Calculated Poisson's ratio and longitudinal speed of sound of crystals that contain nitrogen

Calculated Poisson's ratio and longitudinal speed of sound (method PET-OMAD-S, code UPET) are tabulated for 14 crystals that contain nitrogen.

```json
[
  {"crystal": "Ti3CN2", "structure": "C2/c", "Poisson's ratio": 0.224, "longitudinal speed of sound (km/s)": 9.82},
  {"crystal": "Hf4CN3", "structure": "Pm-3m", "Poisson's ratio": 0.232, "longitudinal speed of sound (km/s)": 5.95},
  {"crystal": "Sc4AlInN6", "structure": "C2/m", "Poisson's ratio": 0.238, "longitudinal speed of sound (km/s)": 8.62},
  {"crystal": "Sc2AlGaN4", "structure": "P2/m", "Poisson's ratio": 0.266, "longitudinal speed of sound (km/s)": 8.82},
  {"crystal": "Zr2HfSi3N8", "structure": "P1", "Poisson's ratio": 0.282, "longitudinal speed of sound (km/s)": 6.63},
  {"crystal": "InAlN2", "structure": "Pmc2_1", "Poisson's ratio": 0.295, "longitudinal speed of sound (km/s)": 6.90},
  {"crystal": "Zr4P3N", "structure": "Pm-3m", "Poisson's ratio": 0.296, "longitudinal speed of sound (km/s)": 6.38},
  {"crystal": "Sc2GaInN4", "structure": "R-3m", "Poisson's ratio": 0.305, "longitudinal speed of sound (km/s)": 7.12},
  {"crystal": "HfSi3Ge2N8", "structure": "Pm", "Poisson's ratio": 0.319, "longitudinal speed of sound (km/s)": 6.99},
  {"crystal": "TaNb3N4", "structure": "P3m1", "Poisson's ratio": 0.320, "longitudinal speed of sound (km/s)": 6.83},
  {"crystal": "Na3LiH8N4", "structure": "C2", "Poisson's ratio": 0.327, "longitudinal speed of sound (km/s)": 3.98},
  {"crystal": "In5As2PN2", "structure": "R3m", "Poisson's ratio": 0.341, "longitudinal speed of sound (km/s)": 4.25},
  {"crystal": "CuSbN2", "structure": "I-42d", "Poisson's ratio": 0.381, "longitudinal speed of sound (km/s)": 5.18},
  {"crystal": "Zn3GaN4", "structure": "P-43m", "Poisson's ratio": 0.383, "longitudinal speed of sound (km/s)": 5.87}
]
```

The Poisson's ratio ranges from 0.224 for Ti3CN2 to 0.383 for Zn3GaN4. Across the table, the Poisson's ratio largely falls as the longitudinal speed of sound rises. Compare Sc2GaInN4 and Hf4CN3: longitudinal speed of sound 7.12 km/s and 5.95 km/s, Poisson's ratio 0.305 and 0.232. Despite the higher longitudinal speed of sound, Sc2GaInN4 has the higher Poisson's ratio. A similar longitudinal speed of sound does not imply a similar Poisson's ratio: Hf4CN3 has 5.95 km/s and 0.232, Zn3GaN4 has 5.87 km/s and 0.383. The mean Poisson's ratio is 0.266 for the 3 crystals that contain aluminium and 0.310 for all others.

Synthesisability is outside the scope of these calculations, and some entries are hypothetical.